**Notes on band gap and mean nearest-neighbour distance in sheets that contain tin**

The table lists band gap and mean nearest-neighbour distance for 10 sheets that contain tin, all calculated with RPBE in SIESTA 5.4.2.

| crystal | band gap (eV) | mean nearest-neighbour distance (Å) |
|---|---|---|
| TaSnS4 | 0.000 | 2.53 |
| SnTeS | 0.000 | 2.63 |
| HfSnTe2Se2 | 0.000 | 2.79 |
| HfSnSe2S2 | 0.000 | 2.60 |
| ZrSiSnC | 0.000 | 2.19 |
| Sn2Se3S | 0.862 | 2.72 |
| SnSe | 1.025 | 2.93 |
| SnSeS | 1.033 | 2.71 |
| SnS | 1.208 | 2.79 |
| SnO | 2.917 | 2.30 |

The band gap does not follow the mean nearest-neighbour distance in any obvious way across these crystals.